This report covers 8 films that contain aluminium. For each of them I calculated the electron affinity, minimum direct gap and ionisation energy with PBE in ABINIT, and the table gives the values. For the structures I used geometries previously relaxed with PBEsol.

| crystal | crystal structure | film | electron affinity (eV) | minimum direct gap (eV) | ionisation energy (eV) |
|---|---|---|---|---|---|
| Sc5AlN6(10-10) | P31m | 5.4 Å | 2.1 | 0.93 | 3.02 |
| Al2O3(0001) | R-3c | 4.3 Å | 2.1 | 3.39 | 5.53 |
| Al3InO6(0001) | – | 9 Å, In at the surface | 2.4 | 2.11 | 4.52 |
| Al2Si2O7(001) | C2/c | 4.4 Å | 2.5 | 3.80 | 6.27 |
| AlN(110) | zinc blende | 13.9 Å | 2.9 | 2.79 | 5.62 |
| AlH3(010) | Pnnm | 11.0 Å | 3.4 | 2.95 | 6.27 |
| AlGa2P3(11-20) | P3m1 | 3.9 Å | 3.8 | 2.11 | 5.71 |
| AlP(110) | zinc blende | 7.7 Å | 4.4 | 1.79 | 5.78 |

- I see a general tendency for a higher ionisation energy to go with a larger electron affinity.
- The trend does not hold for Al2Si2O7(001) and AlGa2P3(11-20). Although the ionisation energy of Al2Si2O7(001) is higher (6.27 eV compared with 5.71 eV), its electron affinity of 2.5 eV is smaller than the 3.8 eV of AlGa2P3(11-20).
- Among the crystals that contain oxygen, 3 in all, the electron affinity averages 2.3 eV, against 3.3 eV for the others.